**Calculated band gap and formation energy of crystals of space group Cm**

Here we consider 16 crystals of space group Cm and report their band gap and formation energy, which were calculated at the PBE level with Quantum ESPRESSO.

| crystal | band gap (eV) | formation energy (eV/atom) |
|---|---|---|
| LiZrTiBiO6 | 3.056 | -2.476 |
| Ga2SiGeO7 | 2.528 | -1.974 |
| Mg3ZnCd2O6 | 1.227 | -1.860 |
| GeSn5O6 | 0.612 | -1.224 |
| Zn2CdSe3 | 0.772 | -0.661 |
| Co2HgO3 | 0.000 | -0.535 |
| Al4Ga3InAs2P6 | 1.261 | -0.462 |
| Al3GaIn2As6 | 0.485 | -0.367 |
| ZnHg2Se2S | 0.000 | -0.349 |
| Ga3In2As2P3 | 0.456 | -0.315 |
| AlGa2SbAs2 | 0.333 | -0.301 |
| AlNiCu | 0.000 | -0.265 |
| In8SbP7 | 0.000 | -0.203 |
| In5AsP3N | 0.000 | -0.096 |
| Ga3InBi2SbP | 0.000 | -0.054 |
| Si4Ge2SnC3 | 0.000 | 0.274 |

The mean band gap is 1.485 eV among the 5 crystals that contain oxygen and 0.301 eV among the remaining ones. Crystals with a larger band gap tend to have a lower formation energy. Among the departures from this tendency is Ga3In2As2P3. Its band gap of 0.456 eV exceeds the 0.000 eV of Co2HgO3, whereas its formation energy (-0.315 eV/atom) is higher than the -0.535 eV/atom found for Co2HgO3.